## Calculated minimum direct gaps of crystals that contain oxygen

We start with 15 crystals that contain oxygen. Their minimum direct gaps were calculated with PBEsol in FLEUR, and the table shows the results. Before these calculations, the structures had been relaxed with another method, PBE+D3(BJ). The mean atomic mass, by contrast, is not a result of the calculations. It can be found from the formula.

```
crystal,structure,mean atomic mass (u),minimum direct gap (eV)
Tl2O,R-3m,142,0.35
ZnO,zinc blende,41,0.57
ZnO,P4_2/mnm,41,0.70
CdSnO2,P4mm,66,1.08
ZnSnO2,I4mm,54,1.23
WMoO4,P-6m2,57,1.28
WMoO4,Cm,57,1.35
CdPbO2,P4mm,88,1.64
MgSnO2,Imma,44,1.74
ZnSnO2,P4mm,54,1.76
SnO,Pmn2_1,67,1.82
MgSnO2,I4mm,44,2.00
ZnO,rock salt,41,2.08
ZrO2,CdI2 type,41,4.34
HfO2,CdI2 type,70,4.82
```

In this table the mean atomic mass and the minimum direct gap show no clear relation to each other. At one end of the range is HfO2, whose minimum direct gap is largest in the table at 4.82 eV, and at the other end is Tl2O, whose minimum direct gap is smallest, at 0.35 eV.